Point defects in crystals that contain germanium: distance to the site's neighbours, change in volume per atom and density of states near the Fermi level

Here you will find 15 point defects in crystals that contain germanium with their distance to the site's neighbours, change in volume per atom and density of states near the Fermi level, each value calculated using PBEsol as implemented in GPAW 26.7.0.

| crystal | crystal structure | defect | mean distance to neighbours (Å) | change in volume (%) | DOS within 0.4 eV of the Fermi level (states/eV per atom) |
|---|---|---|---|---|---|
| Ge5C | I-4m2 | In-doped, cell of 30 atoms | 2.666 | 4.748 | 0.142 |
| Ge5C3 | Cm | 16.7% As | 2.004 | 8.935 | 0.195 |
| Si2Ge3C | P3m1 | Sb-doped, cell of 24 atoms | 2.562 | 3.014 | 0.161 |
| WSiGe | I4mm | 11.1% V | 2.633 | −0.506 | 0.231 |
| Ge | R-3 | Si-doped, cell of 32 atoms | 2.442 | −0.502 | 0.144 |
| SiGe2C | P3m1 | Al-doped, cell of 36 atoms | 1.956 | −0.110 | 0.193 |
| Si3GeC2 | Imm2 | 10% B | 1.979 | 1.515 | 0.093 |
| Si3Ge2C | Imm2 | 16.7% Ga, +1.6% biaxial strain in the (001) plane | 2.234 | 1.993 | 0.197 |
| GeC | rock salt | N-doped, cell of 32 atoms | 2.178 | −0.294 | 0.318 |
| Ge7C | P-43m | N-doped, cell of 32 atoms | 2.129 | 0.397 | 0.160 |
| SiGe5C2 | R3m | Al-doped, cell of 32 atoms | 2.356 | 0.015 | 0.162 |
| WMoSi3Ge | Cm | 25% As | 2.663 | 0.232 | 0.185 |
| Cd3GeS4 | R3m | In-doped, cell of 32 atoms | 2.657 | 0.287 | 0.089 |
| Si3GeSn2 | P3m1 | 25% Bi | 2.821 | 3.413 | 0.255 |
| Si6Ge5C | P3m1 | V-doped, cell of 36 atoms | 2.402 | 0.232 | 0.165 |

If you sort the entries by density of states near the Fermi level, the change in volume per atom does not follow any clear pattern.